CP2K 2026.2 calculations with rev-vdW-DF2 give the mean nearest-neighbour distance and minimum direct gap listed here for 10 crystals that contain tungsten. The atomic mass column is taken from the chemical formula alone.

| crystal | mean nearest-neighbour distance (Å) | minimum direct gap (eV) | mean atomic mass (u) |
|---|---|---|---|
| Sr2ZnWO6 (Fm-3m) | 2.11 | 3.21 | 52.0 |
| WSeS (P6_3mc) | 2.46 | 1.67 | 98.3 |
| W2SeS3 (Cm) | 2.43 | 1.58 | 90.5 |
| WMo3S8 (Pmm2) | 2.42 | 1.46 | 60.7 |
| W4TeSe3S4 (Pm) | 2.47 | 1.16 | 102.3 |
| W3MoO8 (P-6m2) | 2.04 | 1.08 | 64.6 |
| WMo3Te6Se2 (Cm) | 2.66 | 0.97 | 116.3 |
| W2Te3S (Cm) | 2.58 | 0.93 | 130.4 |
| WMoSe3S (P3m1) | 2.51 | 0.90 | 91.5 |
| WMo3Te8 (Pmm2) | 2.76 | 0.83 | 124.4 |

Sr2ZnWO6 has the largest minimum direct gap in the table, 3.21 eV, and WMo3Te8 the smallest, 0.83 eV. The minimum direct gap and the mean nearest-neighbour distance tend to move in opposite directions: a larger minimum direct gap mostly comes with a smaller mean nearest-neighbour distance. WSeS does not fit this trend. Its minimum direct gap is larger than that of W3MoO8 (1.67 eV against 1.08 eV), yet its mean nearest-neighbour distance is larger (2.46 Å against 2.04 Å). Averaged over the 4 crystals that contain tellurium, the minimum direct gap is 0.97 eV. The remaining crystals average 1.65 eV.

Whether each of these crystals can be made is beyond what these calculations show. Some are known only on paper.